For 7 films that contain arsenic, we calculated surface energy and mean nearest-neighbour distance with MACE-MPA-0 in MACE 0.3.16. The results are in the table.

\begin{tabular}{lrrrr}
\hline
crystal & crystal structure & film & surface energy (J/m²) & mean nearest-neighbour distance (Å) \\
\hline
CoAs(010) & Pnma & 7.0 Å & 1.19 & 2.270 \\
NiAs2(100) & Pnnm & 9.5 Å & 1.18 & 2.322 \\
Fe2SbAsS2(010) & Pc & 5.8 Å & 0.74 & 2.244 \\
AlAs(110) & zinc blende & 12.0 Å & 0.65 & 2.452 \\
NiAsP(010) & Pca2\_1 & 5.6 Å & 0.61 & 2.276 \\
Al3In2As5(11-20) & R3m & 8.3 Å & 0.50 & 2.510 \\
In3Sb2As(10-10) & P-3m1 & 3.5 Å & 0.33 & 2.788 \\
\hline
\end{tabular}

The surface energy is highest for CoAs(010), with 1.19 J/m², and lowest for In3Sb2As(10-10), with 0.33 J/m². A higher surface energy tends to go with a smaller mean nearest-neighbour distance. CoAs(010) is an exception. Its surface energy is higher than that of Fe2SbAsS2(010) (1.19 J/m² against 0.74 J/m²), but its mean nearest-neighbour distance is larger (2.270 Å against 2.244 Å).